Below you'll find the bulk modulus and band gap of 6 crystals with the antifluorite structure. Everything was calculated in the unnamed plane-wave code at the PBE+D3(BJ) level. The mean atomic mass follows directly from the chemical formula, so no calculation was needed for it.

\begin{tabular}{lrrr}
\hline
crystal & mean atomic mass (u) & bulk modulus (GPa) & band gap (eV) \\
\hline
Na2S & 26.01 & 32 & 2.64 \\
Li2Se & 30.95 & 39 & 2.91 \\
K2O & 31.40 & 31 & 1.90 \\
K2S & 36.75 & 20 & 2.45 \\
Li2Te & 47.16 & 30 & 2.40 \\
Rb2S & 67.67 & 18 & 2.07 \\
\hline
\end{tabular}

Crystals with a higher mean atomic mass mostly have a lower bulk modulus. It doesn't hold for Li2Se compared with Na2S. Its mean atomic mass is higher (30.95 u against 26.01 u), yet its bulk modulus, at 39 GPa, is higher than that of Na2S, at 32 GPa.